### Calculated change in volume per atom and distance to the site's neighbours of sulfur-doped crystals

The values in the table are the change in volume per atom and distance to the site's neighbours of 11 sulfur-doped crystals, each calculated with LDA in CP2K.

```
crystal,crystal structure,defect,change in volume (%),mean distance to neighbours (Å)
Sc2Ge3Te3Se3,C2/m,"S-doped, cell of 33 atoms",-0.7,2.77
Bi2Sb2Te5Se,Cm,"S-doped, cell of 30 atoms",-1.3,2.76
Sb4Te5Se,R3m,"S-doped, cell of 40 atoms",-0.4,2.73
In3SbAsP,Pm,"S-doped, cell of 24 atoms",0.2,2.63
ZrPCl,P3m1,"S-doped, +0.8% biaxial strain in the (0001) plane, cell of 27 atoms",-1.3,2.56
Cd3TeSe2,P3m1,"S-doped, cell of 54 atoms",-0.4,2.56
HgSe,zinc blende,"S-doped, cell of 54 atoms",-0.5,2.54
Ga3As2P,Pmm2,"S-doped, cell of 24 atoms",0.6,2.44
Si,Cmcm,"S-doped, cell of 60 atoms",0.0,2.41
ZnGeP2,P-4m2,"S-doped, cell of 32 atoms",0.8,2.39
GaAl3N4,Pm-3m,"S-doped, cell of 32 atoms",6.1,2.25
```

Where the distance to the site's neighbours was larger, the change in volume per atom was usually smaller. A counterexample came from S-doped In3SbAsP and S-doped HgSe: with 2.63 Å the distance to the site's neighbours of S-doped In3SbAsP was larger than the 2.54 Å of S-doped HgSe, but its change in volume per atom of 0.2 % was larger than -0.5 %. The comparison of S-doped Sb4Te5Se with S-doped ZrPCl turned up a further case. The distance to the site's neighbours of S-doped Sb4Te5Se was larger (2.73 Å versus 2.56 Å), and yet the change in volume per atom of S-doped Sb4Te5Se was larger (-0.4 % versus -1.3 %). Among these crystals, S-doped Sc2Ge3Te3Se3 had the largest distance to the site's neighbours, at 2.77 Å, and S-doped GaAl3N4 the smallest, at 2.25 Å.